This file covers 18 crystals that contain sulfur. Their maximum atomic spin moment and volume per atom are results of calculations with PBEsol in the unnamed code, not measured values. Mean atomic masses are included for reference. They follow from the formula of each crystal.

```
crystal,structure,mean atomic mass (u),max. spin moment of an atom (μB),volume per atom (Å³)
Cs4V2S5,Cm,72.17,1.4,39.767
Ba2SrRuS6,R-3,65.57,1.1,24.911
In2FeS4,spinel,59.10,3.1,20.674
TiNiBi2S6,R3,71.69,1.1,20.334
MnHgSeS,R3m,91.64,2.5,20.206
MnZn2S3,I-4m2,46.98,3.7,19.319
MnS,Cmc2_1,43.50,3.7,19.311
NaCr2S4,P2/m,36.46,2.4,19.209
FeCu2SnS4,Fmm2,53.74,2.8,18.984
CrCdSeS,R3m,68.86,3.0,18.652
NiCu2SnS4,I-4,54.09,0.4,18.372
Cr4InAuS8,F-43m,55.45,2.6,18.292
CrMoSi2S2,P2/m,44.71,0.9,16.224
TiCr2S4,C2/m,40.01,2.4,15.969
Sr2CoCu2S2O2,I4/mmm,50.82,1.6,14.895
MnNiSeS,R3m,56.17,3.2,14.660
CrS,NiAs type,42.03,2.2,13.371
FeSO4,Cmcm,25.32,3.3,11.109
```

Within the present data, the mean atomic mass gives little indication of the maximum atomic spin moment. Although their mean atomic mass is almost equal, 53.74 u for FeCu2SnS4 and 54.09 u for NiCu2SnS4, the maximum atomic spin moment differs markedly: 2.8 μB against 0.4 μB.